Calculated Young's modulus, elastic constant C33 and volume per atom of crystals of space group R3

The following table collects Young's modulus, elastic constant C33 and volume per atom for 13 crystals of space group R3. These are calculated values, obtained with MACE-MPA-0+D3(BJ) using MACE 0.3.16.

```
crystal,Young's modulus (GPa),C33 (GPa),volume per atom (Å³)
Si3Ge3N8,303.26,444.16,10.53
LuAl3O6,267.63,307.28,9.55
Zn4SiGeSn2O12,241.69,288.71,10.31
Mg3ZnSi2Sn2O12,198.17,257.89,10.19
TiZn2GeO6,140.61,242.78,10.30
Cd2GeSnO6,199.96,200.35,11.50
LaSc2RuO6,114.96,158.40,12.64
LaGaB2O6,83.27,137.72,11.78
ZrCdAu6S6,34.58,54.60,23.22
Cr2SiGeTe6,44.22,23.25,26.81
TiNiCl6,23.02,20.96,22.89
HfCdCl6,18.85,18.49,27.00
BiSbI6,15.94,16.03,40.83
```

If we compare the elastic constant C33 with the Young's modulus, we see a general tendency for a higher elastic constant C33 to come with a higher Young's modulus. We should not read too much into this tendency. For Mg3ZnSi2Sn2O12 the elastic constant C33 is 257.89 GPa and for Cd2GeSnO6 it is 200.35 GPa, so Mg3ZnSi2Sn2O12 has the higher elastic constant C33. Its Young's modulus, however, is lower, at 198.17 GPa against 199.96 GPa.

On average, the elastic constant C33 is 227.59 GPa for the 7 crystals that contain oxygen and 96.25 GPa for the rest. The elastic constant C33 of Si3Ge3N8, 444.16 GPa, is the highest in the table, while that of BiSbI6, 16.03 GPa, is the lowest.